# Values of mean nearest-neighbour distance, effective electron mass and minimum direct gap in crystals that contain tin

For 11 crystals that contain tin, we calculated the mean nearest-neighbour distance, effective electron mass and minimum direct gap with PBE, using the unnamed code. The results are collected in the table below.

<table>
<tr><th>crystal</th><th>mean nearest-neighbour distance (Å)</th><th>electron mass (mₑ)</th><th>minimum direct gap (eV)</th></tr>
<tr><td>Cs2SnI3Br3 (Fmm2)</td><td>3.07</td><td>0.350</td><td>0.579</td></tr>
<tr><td>CaZr2SnS6 (P4/mmm)</td><td>2.69</td><td>0.250</td><td>0.678</td></tr>
<tr><td>Ge3SnTe2SeS (Pm)</td><td>2.69</td><td>0.373</td><td>0.799</td></tr>
<tr><td>Ge3Sn3N8 (Cc)</td><td>1.91</td><td>0.162</td><td>0.982</td></tr>
<tr><td>BaCaSn2O6 (P4/mmm)</td><td>2.23</td><td>0.173</td><td>0.996</td></tr>
<tr><td>CdSnO3 (R-3)</td><td>2.11</td><td>0.158</td><td>1.091</td></tr>
<tr><td>Sr4HgSnS6 (P-3m1)</td><td>2.96</td><td>0.478</td><td>1.316</td></tr>
<tr><td>TiZn2SnO6 (C2/m)</td><td>1.95</td><td>0.403</td><td>2.196</td></tr>
<tr><td>ZrSn2Pb3O9 (P-3m1)</td><td>2.21</td><td>0.318</td><td>2.689</td></tr>
<tr><td>Mg4SiGeSn2O12 (R3)</td><td>1.93</td><td>0.339</td><td>2.712</td></tr>
<tr><td>MgSnB2O6 (R-3)</td><td>1.53</td><td>0.672</td><td>3.695</td></tr>
</table>

Broadly, where the mean nearest-neighbour distance is larger, the minimum direct gap is smaller. Compare ZrSn2Pb3O9 and Ge3Sn3N8. ZrSn2Pb3O9 has the larger mean nearest-neighbour distance, 2.21 Å against 1.91 Å, yet the minimum direct gap of ZrSn2Pb3O9, at 2.689 eV, is larger than the 0.982 eV of Ge3Sn3N8.

The mean nearest-neighbour distance is largest for Cs2SnI3Br3 (3.07 Å) and smallest for MgSnB2O6 (1.53 Å). For BaCaSn2O6 and ZrSn2Pb3O9 the mean nearest-neighbour distance is nearly the same, 2.23 Å and 2.21 Å, whereas the minimum direct gap differs clearly: 0.996 eV for BaCaSn2O6 and 2.689 eV for ZrSn2Pb3O9.